Densities of states near the Fermi level for crystals that contain tantalum

For 12 crystals that contain tantalum, the table gives the densities of states near the Fermi level, as calculated with PBE in GPAW. The geometries used here come from a relaxation with PBEsol. Unlike the other columns, the mean atomic mass is not a result of the calculations but of the formula.

```
crystal,DOS within 0.2 eV of the Fermi level (states/eV per atom),mean atomic mass (u)
TaNb3N4 (P-6m2),0.19,64.5
TaBiSe4 (Cmmm),0.21,117.6
HfTaNbC3 (Imm2),0.29,81.4
TaGe2B (R3m),0.30,84.3
TaGe2 (P6_222),0.36,108.7
TaW7 (P2/m),0.40,183.5
TaWMo2 (Heusler),0.46,139.2
TaMo5 (P2/m),0.50,110.1
Ta2AlCu (Pmmm),0.53,113.1
TaVTe4 (P2/m),0.56,123.7
TaCoNiSi2 (I-4m2),0.63,70.9
TaW2MoN4 (P3m1),0.71,87.6
```

There is no clear relation between the mean atomic mass and the density of states near the Fermi level of these crystals. The highest density of states near the Fermi level belongs to TaW2MoN4, at 0.71 states/eV per atom. The lowest belongs to TaNb3N4, at 0.19 states/eV per atom.